## Calculated effective electron mass and band gap of crystals that contain zinc

Calculations with PBE in CP2K yield the effective electron mass and band gap of the 12 crystals that contain zinc in the table. The column of mean atomic mass is derived from the formula rather than calculated. Band gaps from PBE usually lie below the measured values.

```
crystal     structure  electron mass (mₑ)  band gap (eV)  mean atomic mass (u)
Sc2ZnSnO6       P-6m2               0.373          0.305                    37
ZnPbTe2           R3m               0.421          0.542                   132
CaZnRh4O8       F-43m               0.682          0.775                    46
NaYZnN2          I4mm               0.670          0.929                    41
SrMgZnN2         P2/m               0.132          0.957                    41
ZnCdSeS            Cm               0.103          0.965                    72
Mg2Zn2CdO5         Cm               0.211          1.083                    37
CaZnCr4S8       F-43m               0.470          1.129                    41
Ba2ZnS3           P-6               0.544          1.135                    73
CaMgZnN2         P2/c               0.179          1.277                    32
Sc2ZnO4        spinel               0.422          2.962                    31
ZrZnO3            R3c               0.476          3.565                    41
```

In this table, the mean atomic mass and the effective electron mass show no clear connection. The 3 crystals that contain magnesium have a mean effective electron mass of 0.174 mₑ, the others one of 0.462 mₑ.